## Computed band gaps for crystals of space group Cm

Take 9 crystals of space group Cm. Their band gaps, as listed below, were obtained from WC calculations in Quantum ESPRESSO 7.5. The geometries were fixed in advance. They had been relaxed with PBEsol. The mean atomic mass is not a calculated result. It follows directly from the formula.

| crystal | mean atomic mass (u) | band gap (eV) |
|---|---|---|
| Al7As2P3N2 | 32.8 | 0.82 |
| Y2SiGeO7 | 35.5 | 4.47 |
| Sc2Al3In2N7 | 35.6 | 2.30 |
| Hf2Ti3VN6 | 53.0 | 0.00 |
| Ga7As2P3N2 | 54.2 | 0.40 |
| Zn2SeS | 60.4 | 1.56 |
| In7As2P3N2 | 76.8 | 0.00 |
| Al5Ni2Pt2Ir | 83.5 | 0.00 |
| SnPb3Te2Se2 | 144.2 | 0.00 |

Now compare the mean atomic mass with the band gap. Crystals whose mean atomic mass is higher mostly have a smaller band gap. This is a tendency, not a strict rule. Sc2Al3In2N7 and Al7As2P3N2 break the pattern. The mean atomic mass of Sc2Al3In2N7 is higher: 35.6 u against 32.8 u. But its band gap is larger: 2.30 eV against 0.82 eV. Take this series: Al7As2P3N2 0.82 eV, Ga7As2P3N2 0.40 eV, In7As2P3N2 0.00 eV. One element steps down its group. With each step the band gap decreases. WC usually underestimates band gaps compared with measurements. We should keep in mind that not all of these crystals may be makeable. Calculations of this kind cannot show that. Some exist only on paper.